## Volume per atom, maximum zone-centre phonon frequency without LO shift and minimum optical phonon frequency for crystals of space group Pmmm that contain oxygen

For 13 crystals of space group Pmmm that contain oxygen, the table reports volume per atom, maximum zone-centre phonon frequency without LO shift and minimum optical phonon frequency. All entries come from MACE-MPA-0 calculations run in MACE.

\begin{tabular}{lrrr}
\hline
crystal & volume per atom (Å³) & max. phonon at Γ, no LO shift (cm⁻¹) & min. optical phonon at Γ (cm⁻¹) \\
\hline
SrCaTiSnO6 & 12.792 & 780.7 & -192 \\
BaSrHfSnO6 & 14.365 & 727.9 & -56 \\
Zr2HfSiO8 & 11.926 & 856.3 & -215 \\
HfTi2VO8 & 11.153 & 782.5 & -167 \\
MgCuSO & 14.658 & 573.0 & -313 \\
BaZrHfPbO6 & 14.898 & 746.8 & -101 \\
HfIr2WO8 & 11.835 & 718.6 & 56 \\
TiNb3O8 & 11.910 & 561.7 & -89 \\
Ba2ScCu3O7 & 13.362 & 616.5 & 43 \\
ZrHfGe2O8 & 11.527 & 842.8 & 52 \\
HfIrRu2O8 & 11.536 & 730.6 & 63 \\
NbV2MoO8 & 11.510 & 715.8 & -210 \\
SrCaHfMnO6 & 12.617 & 782.7 & -162 \\
\hline
\end{tabular}

Values of volume per atom range from 11.153 Å³ for HfTi2VO8 up to 14.898 Å³ for BaZrHfPbO6. No clear relation between volume per atom and maximum zone-centre phonon frequency without LO shift appears in this table. In this table, a negative frequency stands for an imaginary one. Any such value shows the structure to be unstable as given.